## Crystals that contain zinc: computed minimum direct gaps

The table lists minimum direct gaps for 8 crystals that contain zinc, calculated at the LDA level with Quantum ESPRESSO 7.5. Structures used here come from an earlier relaxation with r2SCAN. The formula alone fixes the mean atomic mass, so this column is not a computed result.

```
crystal           mean atomic mass (u)  minimum direct gap (eV)
Zn2TeS (P3m1)                    72.60                      0.2
ZnSnP2 (P-4m2)                   61.51                      0.4
ZnTe (R3m)                       96.49                      1.0
ZnSe (wurtzite)                  72.18                      1.1
MgZn2Se2S (Imm2)                 57.51                      1.5
ZnGe2O5 (P-1)                    36.33                      2.2
Zn2BeS3 (P3m1)                   39.33                      2.6
ZnSiN2 (Pna2_1)                  30.37                      3.7
```

The minimum direct gaps span 0.2 eV (Zn2TeS) to 3.7 eV (ZnSiN2). The minimum direct gap tends to run against the mean atomic mass: a higher mean atomic mass usually comes with a smaller minimum direct gap. The tendency does not hold for ZnTe and Zn2TeS. With a higher mean atomic mass (96.49 u against 72.60 u), ZnTe still has a larger minimum direct gap (1.0 eV against 0.2 eV).